Below are 10 crystals of space group Imma that contain tungsten. For each, the lattice parameter c and density of states near the Fermi level are given. The values come from PBE calculations in VASP 6.6.1.

| crystal | c (Å) | DOS within 0.2 eV of the Fermi level (states/eV per atom) |
|---|---|---|
| TiVW | 7.263 | 1.367 |
| HfVW | 7.429 | 1.242 |
| ZrVW | 7.479 | 1.197 |
| TiW | 9.042 | 1.181 |
| HfTaW | 7.696 | 1.093 |
| TaW | 9.266 | 0.693 |
| HfMnW | 7.153 | 0.668 |
| NbW | 9.196 | 0.616 |
| WMo | 8.983 | 0.535 |
| HfCrW | 7.309 | 0.528 |

The lattice parameter c is largest for TaW, 9.266 Å, and smallest for HfMnW, 7.153 Å. In this table the density of states near the Fermi level and the lattice parameter c show no clear relation.